**Density of states near the Fermi level, elastic constant C11 and band gap of crystals of three elements**

The table lists the density of states near the Fermi level, elastic constant C11 and band gap of 13 crystals of three elements, calculated with r2SCAN in VASP.

```
crystal,structure,DOS within 0.2 eV of the Fermi level (states/eV per atom),C11 (GPa),band gap (eV)
BaMgSi,P4/nmm,0.09,83.2,0.00
BaAlGa,P-6m2,0.59,87.3,0.00
HfSiGe2,P-4m2,0.29,94.1,0.00
HgCdSe2,P4/mmm,0.30,102.6,0.00
Ga2SbAs,P3m1,0.02,113.5,0.00
KFeF3,cubic perovskite,0.79,154.8,0.00
NiPd2Sn,P4/mmm,0.43,238.7,0.00
SrPbO3,cubic perovskite,0.13,253.7,0.00
BaGeO3,cubic perovskite,0.14,277.4,0.00
NbSiAs,P4/nmm,0.18,303.8,0.00
Co3PdSi4,R3,0.41,352.6,0.00
SrWO3,cubic perovskite,0.33,411.8,0.00
ZrMoC2,P4/mmm,0.41,501.6,0.00
```

No crystal in the table exceeds the elastic constant C11 of ZrMoC2 (501.6 GPa), and none falls below that of BaMgSi (83.2 GPa). A comparison of the density of states near the Fermi level and elastic constant C11 columns reveals no consistent trend.